# Computed elastic constant C33, lattice parameter a, shear modulus and elastic constant C44 for a set of crystals of space group P-4m2

The elastic constant C33, lattice parameter a, shear modulus and elastic constant C44 in this table belong to 11 crystals of space group P-4m2 and result from calculations with WC in SIESTA 5.4.2.

| crystal | C33 (GPa) | a (Å) | shear modulus (GPa) | C44 (GPa) |
|---|---|---|---|---|
| GaInN2 | 205.99 | 3.3612 | 65 | 93.0 |
| MgCdO2 | 124.11 | 3.4065 | 26 | 45.6 |
| Si3Ge | 141.54 | 3.9049 | 58 | 69.9 |
| Ga3CuP2Se2 | 111.33 | 3.9059 | 37 | 46.5 |
| TlCuS2 | 78.15 | 4.0080 | 20 | 26.8 |
| Ga3CuP2Te2 | 101.49 | 4.0450 | 31 | 34.1 |
| Si3Sn | 120.36 | 4.0497 | 46 | 55.4 |
| MgHgS2 | 60.90 | 4.1537 | 15 | 22.5 |
| AlInSbP | 85.41 | 4.2634 | 29 | 36.5 |
| TlCuTe2 | 55.68 | 4.4912 | 15 | 22.1 |
| In4Sb3P | 66.02 | 4.5128 | 22 | 28.3 |

In general, a higher elastic constant C44 goes with a higher shear modulus in this table. The tendency breaks for MgCdO2 and Ga3CuP2Te2. With 45.6 GPa against 34.1 GPa, the elastic constant C44 of MgCdO2 is higher, yet its shear modulus (26 GPa) is lower than that of Ga3CuP2Te2 (31 GPa). The elastic constant C44 is highest for GaInN2, at 93.0 GPa, and lowest for TlCuTe2, at 22.1 GPa. If you average the elastic constant C44 over the 3 crystals that contain gallium, you get 57.9 GPa. For the remaining crystals you get 38.4 GPa.

Whether all of these crystals can be made is a question these calculations do not answer. Some exist only on paper.